For 8 point defects in crystals that contain aluminium, maximum shift of a host atom, outward shift of the neighbours and maximum gap near the Fermi level were computed at the PBE level using VASP 6.6.1 and are summarized in the table.

| crystal | crystal structure | defect | max. shift of a host atom (Å) | mean outward shift of neighbours (Å) | max. gap near the Fermi level (eV) |
|---|---|---|---|---|---|
| Al2GaP3 | Cm | Al vacancy (site 4 of 4), cell of 23 atoms | 0.9 | 0.30 | 1.36 |
| AlInBiSb | R3m | Sb vacancy, cell of 27 atoms | 0.6 | −0.29 | 0.23 |
| Al2GaSb3 | P3m1 | Al vacancy (site 1 of 2), cell of 23 atoms | 0.4 | −0.26 | 0.29 |
| AlGa3In4N8 | P-4 | N vacancy (next to 1 Ga and 3 In), cell of 31 atoms | 0.2 | −0.03 | 1.11 |
| Al3GaB2N6 | Cm | Al vacancy (site 2 of 3), cell of 35 atoms | 0.2 | 0.09 | 2.11 |
| AlN | zinc blende | Al-on-N antisite, cell of 32 atoms | 0.4 | 0.40 | 1.90 |
| CsAlO2 | Fd-3m | O vacancy, cell of 31 atoms | 0.1 | −0.11 | 2.94 |
| AlGa3O6 | Cm | Al-on-Ga antisite (site 1 of 3), cell of 30 atoms | 0.1 | −0.06 | 2.52 |

Crystals with a larger maximum gap near the Fermi level tend to have a smaller maximum shift of a host atom. Compared with the Al vacancy in Al2GaSb3, the Al vacancy in Al2GaP3 has a larger maximum gap near the Fermi level (1.36 eV against 0.29 eV), while its maximum shift of a host atom is larger (0.9 Å against 0.4 Å).